## Minimum direct gaps of crystals of three elements

Values of minimum direct gaps for 7 crystals of three elements. They were calculated in GPAW 26.7.0 with HSE06@PBE. The calculations use structures relaxed beforehand with rVV10. Mean atomic mass comes from the formula alone, not from the calculations.

```
crystal   structure  minimum direct gap (eV)  mean atomic mass (u)
AlBN2          Pmma                      4.0                  16.5
AlBN2         P-6m2                      3.9                  16.5
WMoS4         P-6m2                      1.9                  68.0
WMoSe4        P-6m2                      1.7                  99.3
ZnPbS2       P6_3mc                      2.3                  84.2
WMoTe4        P-6m2                      1.4                 131.7
Y2Ge2Te5      P-3m1                      1.4                 106.8
```

Minimum direct gap and mean atomic mass tend to move in opposite directions. Where the minimum direct gap is larger, the mean atomic mass is mostly lower. Compare ZnPbS2 with WMoS4. ZnPbS2 has the larger minimum direct gap (2.3 eV against 1.9 eV), but its mean atomic mass is higher (84.2 u against 68.0 u). The 3 crystals that contain molybdenum have a mean minimum direct gap of 1.7 eV. The others have a mean minimum direct gap of 2.9 eV.